## Computed effective hole mass, band gap, refractive index and mean nearest-neighbour distance of crystals that contain gallium

In the unnamed code, we ran r2SCAN calculations on 7 crystals that contain gallium. The table holds the resulting effective hole mass, band gap, refractive index and mean nearest-neighbour distance.

```
crystal     structure  hole mass (mₑ)  band gap (eV)  long-wavelength refractive index  mean nearest-neighbour distance (Å)
GaCuSiSe4         I-4           0.463            1.9                               2.7                                2.331
Mg2GaAuS4       I-42m           1.871            1.9                               2.3                                2.354
Be2GaCuS4       I-42m           0.655            2.5                               2.4                                2.170
GaP          wurtzite           0.284            1.7                               3.0                                2.358
YGaN2            R-3m           0.708            1.9                               2.8                                2.256
Al2Ga2As3P      P-4m2           0.236            1.6                               3.1                                2.427
AlGa2N3          Imm2           0.496            3.0                               2.2                                1.907
```

On the whole, the mean nearest-neighbour distance falls as the band gap rises: where the band gap is larger, the mean nearest-neighbour distance is mostly smaller.